The following table gives calculated values for 12 crystals of space group Cmmm: the maximum zone-centre phonon frequency without LO shift and density, obtained with PET-MAD-S 1.6 in UPET 0.3.1.

| crystal | max. phonon at Γ, no LO shift (cm⁻¹) | density (g/cm³) |
|---|---|---|
| NbNF | 788 | 5.528 |
| NbPF | 487 | 4.848 |
| Al4CuRu | 412 | 5.421 |
| BiVO4 | 657 | 7.018 |
| Hg4Te3S | 271 | 9.144 |
| ZrNbMo2N4 | 520 | 8.312 |
| HfTiC | 608 | 9.060 |
| LaSc2F9 | 624 | 2.855 |
| TiSeO4 | 636 | 4.832 |
| NbAsF | 466 | 6.020 |
| SrBrCl | 225 | 3.095 |
| TiTa5C6 | 630 | 12.941 |

Sorting the crystals by density leaves the maximum zone-centre phonon frequency without LO shift without any clear order, so the two appear unrelated in this set.